This table holds calculated densities of states near the Fermi level for 14 crystals that contain zirconium. The method is PW91, and the program is FLEUR MaX-R8.1. The crystal structures were relaxed beforehand with r2SCAN, a different method from the one used here. Mean atomic mass comes straight from the formula, not from the calculations.

| crystal | structure | mean atomic mass (u) | DOS within 0.2 eV of the Fermi level (states/eV per atom) |
|---|---|---|---|
| ZrTi2N3 | Immm | 38.2 | 0.43 |
| ZrV2N3 | I4/mmm | 39.2 | 0.66 |
| ZrF2 | I4/mmm | 43.1 | 0.67 |
| ZrTaF6 | Fm-3m | 48.3 | 0.84 |
| Zr3NbN4 | P4/mmm | 52.8 | 0.36 |
| ZrCl2 | fluorite | 54.0 | 1.87 |
| ZrTaVSi6 | P2 | 54.6 | 0.27 |
| Zr6CN3 | R3 | 60.1 | 0.62 |
| Zr3TaAl2C2 | P3m1 | 66.6 | 0.36 |
| Zr2HfCN2 | P3m1 | 66.8 | 0.29 |
| ZrTaWSi6 | P2 | 69.4 | 0.31 |
| ZrW2N3 | Immm | 83.5 | 0.46 |
| ZrW2N3 | I4/mmm | 83.5 | 0.50 |
| ZrTaZnPt | P4mm | 133.2 | 0.95 |

The density of states near the Fermi level ranges from 0.27 states/eV per atom for ZrTaVSi6 up to 1.87 states/eV per atom for ZrCl2. Sorting by mean atomic mass does not bring the density of states near the Fermi level into any clear order. The mean atomic mass of ZrCl2 is 54.0 u, that of ZrTaVSi6 54.6 u, close to each other. Yet the density of states near the Fermi level is 1.87 states/eV per atom for ZrCl2 and 0.27 states/eV per atom for ZrTaVSi6.

A calculation of this kind does not settle whether each crystal can be made. Several may exist only on paper.